18 point defects in crystals that contain magnesium, each with its change in volume per atom and distance to the site's neighbours. The numbers come from my SevenNet-0 calculations in SevenNet.

| crystal | crystal structure | defect | change in volume (%) | mean distance to neighbours (Å) |
|---|---|---|---|---|
| MgTiB4 | P6/mmm | 25% C | -4.57 | 1.70 |
| MgTe | zinc blende | Se-doped, cell of 32 atoms | -1.64 | 2.62 |
| MgCdSeS | P3m1 | Al-doped, cell of 36 atoms | -0.80 | 2.41 |
| MgZnSeS | P3m1 | 8.33% Fe | -0.04 | 2.42 |
| Mg4Zn3O7 | C2/m | N-doped, cell of 42 atoms | 0.22 | 2.11 |
| Mg3Zn2CdO6 | P3m1 | Fe-doped, cell of 36 atoms | 0.31 | 2.05 |
| MgZn4CdO6 | P3m1 | 16.7% N | 0.59 | 2.04 |
| MgF2 | Pa-3 | 12.5% Cu | 0.61 | 2.05 |
| Mg3B2S6 | Pnnm | 8.33% Sb | 1.29 | 2.75 |
| Mg2Zn2CdO5 | R3m | 25% Mn | 1.53 | 2.07 |
| MgGeN2 | P3m1 | Sn-doped, cell of 36 atoms | 1.66 | 1.98 |
| MgCdSn2Se4 | Cmmm | 6.25% Cl | 2.31 | 3.10 |
| Mg8SiGe3 | Pm-3m | Bi-doped, cell of 24 atoms | 2.82 | 2.93 |
| MgZnO2 | Pmn2_1 | In-doped, cell of 32 atoms | 2.91 | 2.13 |
| MgZnCd2O4 | Pm | Y-doped, cell of 32 atoms | 3.18 | 2.17 |
| MgB4 | Pnma | Ge-doped, cell of 40 atoms | 3.20 | 2.11 |
| Mg2VO4 | spinel | P-doped, cell of 28 atoms | 4.00 | 2.07 |
| Mg3ZnF8 | C2/m | 16.7% Na | 4.23 | 2.22 |

The change in volume per atom is largest for Mg3ZnF8 with 16.7% Na, with 4.23 %, and smallest for MgTiB4 with 25% C, with -4.57 %. I find no clear relation between the distance to the site's neighbours and the change in volume per atom in this table.